## Computed effective hole mass, minimum direct gap and effective electron mass of crystals of space group P-3m1

Gathered in the table are 9 crystals of space group P-3m1, together with their effective hole mass, minimum direct gap and effective electron mass as calculated with Quantum ESPRESSO 7.5 using rev-vdW-DF2. The column of mean atomic masses derives from the formulas and not from the calculations.

```
crystal,mean atomic mass (u),hole mass (mₑ),minimum direct gap (eV),electron mass (mₑ)
SnBi4Te7,154.0,0.1,0.316,0.107
Ba2Bi2Se5,120.8,0.5,0.469,0.226
Sr2Bi2Se5,109.8,0.4,0.601,0.195
Ge2Bi2Se5,106.5,0.2,0.322,0.139
WMoSe4,99.3,1.0,1.269,0.574
Ca2Bi2Se5,99.2,0.4,0.785,0.195
PtSnS4,73.7,1.2,1.287,0.414
WMoO4,57.3,0.5,1.236,0.652
GeSnS4,53.3,0.9,0.983,0.390
```

At one end of the range of effective hole masses stands PtSnS4 with 1.2 mₑ, at the other SnBi4Te7 with 0.1 mₑ. In most of these crystals a larger minimum direct gap is matched by a larger effective hole mass, although this holds as a tendency rather than a rule. A counterexample is provided by Ca2Bi2Se5, whose minimum direct gap is larger than that of Ba2Bi2Se5 (0.785 eV against 0.469 eV) while its effective hole mass is smaller (0.4 mₑ against 0.5 mₑ). A mean effective hole mass of 0.3 mₑ is found for the 5 crystals that contain bismuth, whereas the others reach an average of 0.9 mₑ.